Listed below are 12 crystals of space group Cm. For each, the shear modulus, minimum optical phonon frequency, volume per atom and bulk modulus were obtained by calculation with PET-OMAD-S in UPET.

```
crystal      shear modulus (GPa)  min. optical phonon at Γ (cm⁻¹)  volume per atom (Å³)  bulk modulus (GPa)
In2IBr                       8.9                            21.49                 32.56                  20
Sc2Sb2Te5Se                 16.4                            47.90                 29.62                  24
In2CdSnSb4                  20.0                            35.23                 34.41                  43
In6SbAs3P2                  24.9                            35.93                 28.20                  54
ZnHg3S4                     17.7                            21.47                 23.62                  61
Zn5SeS4                     32.1                            64.69                 19.81                  73
Ga3B3Sb4As2                 44.3                            51.73                 20.91                  75
Si4Ge2C                     60.2                            81.02                 17.40                  98
Al2In6AsN7                  44.3                            38.03                 15.40                 122
W2GeSn3                     98.6                            92.73                 18.13                 148
TaW2Si3Ge3                 139.2                           116.44                 14.46                 186
Ti3Mo3C5                   132.4                           166.52                 10.82                 222
```

Crystals with a higher bulk modulus tend to have a higher shear modulus as well. Of ZnHg3S4 and In2CdSnSb4, it is ZnHg3S4 that has the higher bulk modulus (61 GPa, against 43 GPa for In2CdSnSb4). Its shear modulus, however, is lower: 17.7 GPa against 20.0 GPa. Of the crystals listed, 4 contain antimony. Their mean bulk modulus is 49 GPa, while that of the others is 116 GPa.